Table of volume per atom and density for crystals of space group P-6m2 that contain germanium

This table contains 9 crystals of space group P-6m2 that contain germanium. For each, the volume per atom and density were calculated with PBE in the unnamed code. The densities here are probably slightly too low, since PBE usually gives volumes slightly larger than measured.

| crystal | volume per atom (Å³) | density (g/cm³) |
|---|---|---|
| Pt3Ge2 | 17.3 | 14.0 |
| Si2Ge3 | 17.6 | 5.2 |
| Ta2Si2Ge | 17.7 | 9.2 |
| ZrPd3Ge2 | 17.9 | 8.6 |
| MgGe5N | 18.5 | 5.1 |
| GeP5 | 20.7 | 3.0 |
| Ge | 23.9 | 5.1 |
| Sc2GeTe2 | 37.8 | 3.7 |
| Ge3P2 | 39.9 | 2.3 |

In the table, the volume per atom of Ge3P2 (39.9 Å³) is the largest, and that of Pt3Ge2 (17.3 Å³) the smallest. Across the table, the volume per atom mostly decreases as the density increases. Compared with Si2Ge3, Ta2Si2Ge has a higher density (9.2 g/cm³ against 5.2 g/cm³) but a volume per atom that is larger (17.7 Å³ against 17.6 Å³). This pair runs against the tendency. Although the atoms of Ta2Si2Ge take up more room than those of Si2Ge3, Ta2Si2Ge is the denser crystal. The reason is the mean atomic mass, 98 u for Ta2Si2Ge and 55 u for Si2Ge3. Density is this mass divided by the volume per atom.